The table below lists the volume per atom and formation energy of 16 crystals of space group P-6, all calculated at the PBE level with GPAW. Volumes obtained with PBE tend to exceed measured ones by a small margin, so the densities come out a little low.

```
crystal,volume per atom (Å³),formation energy (eV/atom)
LaYCl6,25.7,-2.37
TaNbN2,11.5,-1.17
Ta5NbN6,11.5,-1.16
HfMoN2,11.7,-1.00
Pd3Pt3Si2Ge,15.0,-0.63
TaMoN2,11.2,-0.61
Ni3Pd3Si2Ge,13.1,-0.56
Si3Ge3N8,11.7,-0.49
TaNbP2,18.2,-0.45
Pt6SiGe2,15.6,-0.43
CuPb2S3,29.5,-0.17
CdW6PbSe6,22.6,-0.17
CdW6SnSe6,21.6,-0.14
Ru6SiGe2,14.3,-0.06
TaVC2,11.0,-0.01
Ta3V2CrC6,11.0,0.01
```

No crystal in the table exceeds Ta3V2CrC6 in formation energy (0.01 eV/atom), and none falls below LaYCl6 (-2.37 eV/atom). The volume per atom does not appear to follow the formation energy in any consistent way here.